## Crystals that contain hafnium: calculated mean nearest-neighbour distances

For 12 crystals that contain hafnium, mean nearest-neighbour distances were computed using PBEsol in Quantum ESPRESSO 7.5, and the results are collected below. The mean atomic mass is not a calculated result. It follows directly from the formula.

```
crystal             structure  mean atomic mass (u)  mean nearest-neighbour distance (Å)
HfCd2                P6_3/mmc                   134                                 2.89
Hf3Ti3Al2Pt              Amm2                   103                                 2.73
ZrHfSiGe                 Pmmm                    93                                 2.72
Hf6AlBSb                  P-6                   137                                 2.70
HfTiC2               I4_1/amd                    63                                 2.20
HfCdO3       cubic perovskite                    68                                 2.20
HfTaPb2O6               Fm-3m                    87                                 2.19
HfZnN2               I4_1/amd                    68                                 2.18
Hf2Ti3CN4                I4mm                    57                                 2.11
ZrHfV4N6                 C2/m                    46                                 2.03
HfZnAl4N6                  Cm                    36                                 1.91
HfTiO4                     Pc                    48                                 1.91
```

A higher mean atomic mass tends to come with a larger mean nearest-neighbour distance in this set. Hf6AlBSb and Hf3Ti3Al2Pt go against this: Hf6AlBSb has the higher mean atomic mass (137 u against 103 u), yet its mean nearest-neighbour distance is smaller, 2.70 Å against 2.73 Å.